Using VASP 6.6.1 with r2SCAN, we computed the maximum atomic spin moment and maximum gap near the Fermi level of 9 point defects in crystals that contain niobium. The table summarizes the results. All crystal structures used here come from an earlier relaxation with PBEsol.

| crystal | crystal structure | defect | max. spin moment of an atom (μB) | max. gap near the Fermi level (eV) |
|---|---|---|---|---|
| La3NbO7 | Pnma | Eu-doped, cell of 44 atoms | 5.9 | 2.224 |
| Ba2LaNbO6 | I4/m | La vacancy, cell of 39 atoms | 0.5 | 2.681 |
| Na2TaNbO6 | R3 | Zr-doped, cell of 40 atoms | 0.1 | 4.627 |
| ScNbSi2O8 | I-4m2 | Nb-on-Si antisite (site 2 of 2), cell of 36 atoms | 0.3 | 3.314 |
| LiNbO3 | R-3 | Nb vacancy, cell of 39 atoms | 0.9 | 2.360 |
| LaYNb2O8 | C2 | Re-doped, cell of 24 atoms | 1.5 | 1.940 |
| Li2NbAsO6 | R3 | W-doped, cell of 40 atoms | 0.6 | 2.691 |
| YNbO4 | C2/c | 12.5% N | 0.5 | 2.075 |
| Y2TaNbO8 | C2 | Ca-doped, cell of 24 atoms | 0.1 | 4.035 |

In this set, the maximum gap near the Fermi level is largest for Zr-doped Na2TaNbO6 (4.627 eV) and smallest for Re-doped LaYNb2O8 (1.940 eV). On the whole, entries whose maximum atomic spin moment is larger show a smaller maximum gap near the Fermi level. The Nb vacancy in LiNbO3 runs against this trend: its maximum atomic spin moment is larger than that of YNbO4 with 12.5% N (0.9 μB against 0.5 μB), yet its maximum gap near the Fermi level, at 2.360 eV, is larger than the 2.075 eV of YNbO4 with 12.5% N.